**Change in volume per atom and distance to the site's neighbours across copper-doped crystals that contain nickel**

For 10 copper-doped crystals that contain nickel, the change in volume per atom and distance to the site's neighbours were calculated with SevenNet-0, using SevenNet. The results are collected in the table that follows.

```json
[
  {"crystal": "Al4Ni3Pt", "crystal structure": "P4/mmm", "defect": "Cu-doped, cell of 32 atoms", "change in volume (%)": 1.82, "mean distance to neighbours (Å)": 2.56},
  {"crystal": "MnFe2NiB2", "crystal structure": "Fmm2", "defect": "Cu-doped, cell of 36 atoms", "change in volume (%)": 1.71, "mean distance to neighbours (Å)": 2.53},
  {"crystal": "CaMgNi4", "crystal structure": "F-43m", "defect": "Cu-doped, cell of 24 atoms", "change in volume (%)": 0.73, "mean distance to neighbours (Å)": 2.50},
  {"crystal": "Ni2B", "crystal structure": "I4/mcm", "defect": "Cu-doped, cell of 24 atoms", "change in volume (%)": 0.65, "mean distance to neighbours (Å)": 2.50},
  {"crystal": "NiPdSiGe", "crystal structure": "Pmc2_1", "defect": "Cu-doped, cell of 32 atoms", "change in volume (%)": 0.61, "mean distance to neighbours (Å)": 2.48},
  {"crystal": "Co3NiSi8", "crystal structure": "I4/mmm", "defect": "Cu-doped, cell of 48 atoms", "change in volume (%)": 0.45, "mean distance to neighbours (Å)": 2.43},
  {"crystal": "Ni", "crystal structure": "fcc", "defect": "Cu-doped, cell of 27 atoms", "change in volume (%)": 0.29, "mean distance to neighbours (Å)": 2.48},
  {"crystal": "NiCO3", "crystal structure": "R-3c", "defect": "Cu-doped, cell of 40 atoms", "change in volume (%)": 0.00, "mean distance to neighbours (Å)": 2.10},
  {"crystal": "Al4NiRu", "crystal structure": "R-3m", "defect": "Cu-doped, cell of 24 atoms", "change in volume (%)": -0.15, "mean distance to neighbours (Å)": 2.57},
  {"crystal": "CoNiPt", "crystal structure": "P3m1", "defect": "Cu-doped, cell of 27 atoms", "change in volume (%)": -1.20, "mean distance to neighbours (Å)": 2.62}
]
```

The largest distance to the site's neighbours in the table belongs to Cu-doped CoNiPt (2.62 Å), the smallest to Cu-doped NiCO3 (2.10 Å). The change in volume per atom does not appear to follow the distance to the site's neighbours in any recognisable way here.